The Young's modulus and Poisson's ratio of crystals that contain selenium

For 10 crystals that contain selenium, we collect here the Young's modulus and Poisson's ratio as calculated with SevenNet-0+D3(BJ) using SevenNet.

| crystal | Young's modulus (GPa) | Poisson's ratio |
|---|---|---|
| InSbTeSe2 (R3m) | 16.2 | 0.44 |
| HgSe (zinc blende) | 21.8 | 0.42 |
| CdSe (wurtzite) | 31.7 | 0.40 |
| ZrPtSe4 (P2/m) | 40.1 | 0.39 |
| Sb4Te5Se (Cm) | 33.5 | 0.37 |
| Sb2Se3 (R-3m) | 37.6 | 0.36 |
| Bi4Se3S3 (C2/m) | 41.2 | 0.34 |
| ZnAlAsSe (R3m) | 68.4 | 0.33 |
| Al2GaTl3TeSe5 (Cm) | 26.1 | 0.32 |
| Hf3TiSe8 (P1) | 68.3 | 0.31 |

The Young's modulus and the Poisson's ratio tend to run counter to each other, with a higher Young's modulus generally accompanied by a lower Poisson's ratio. Still, there are departures from the trend, such as ZrPtSe4 and Al2GaTl3TeSe5. Here ZrPtSe4 has the higher Young's modulus, at 40.1 GPa against 26.1 GPa, while its Poisson's ratio is higher, at 0.39 against 0.32. Of all entries, ZnAlAsSe shows the highest Young's modulus, 68.4 GPa, and InSbTeSe2 the lowest, 16.2 GPa.